Calculations with LDA in FLEUR MaX-R8.1 gave the density of states near the Fermi level, degree of spin polarisation near the Fermi level and net spin moment per atom of 15 crystals of three elements, which are collected in this table. The geometries used here came from an earlier relaxation with PBEsol. Unlike the other columns, the mean atomic mass followed directly from the chemical formula.

```
crystal	structure	DOS within 0.2 eV of the Fermi level (states/eV per atom)	mean atomic mass (u)	degree of spin polarisation (%)	net moment per atom (μB)
GdRh3B	Pm-3m	0.7	95.36	0.05	1.40
CoRhMo6	Pm-3	1.3	92.19	11.04	0.14
CaMn2Bi2	P-3m1	1.4	113.58	52.48	1.51
MnAlSn	P4/nmm	0.7	66.88	54.32	0.56
Rb3CeF6	Fm-3m	0.5	51.05	93.66	0.09
Co5NiCu2	P4/mmm	1.2	60.06	66.52	1.02
Li2VSe2	P-4m2	0.5	44.55	79.09	0.58
CoCu5Pt	Cm	0.7	81.68	52.46	0.22
GdScSi4	I-4m2	0.4	52.42	21.00	1.13
DyYN2	P4/mmm	3.2	69.86	98.62	1.26
GaCo3N	Pm-3m	0.9	52.11	10.98	0.39
Fe5Co4Ni	P4/mmm	1.1	57.36	68.24	2.08
Cr4C3N	Pm-3m	1.1	32.25	36.29	0.40
Co2PtSi3	P4/mmm	0.9	66.20	11.92	0.03
FeIr2Sn3	Cmmm	0.9	132.74	67.29	0.26
```

The calculated net spin moment per atom was largest for Fe5Co4Ni (2.08 μB) and smallest for Co2PtSi3 (0.03 μB). In this set of crystals, the density of states near the Fermi level gave no clear indication of the net spin moment per atom.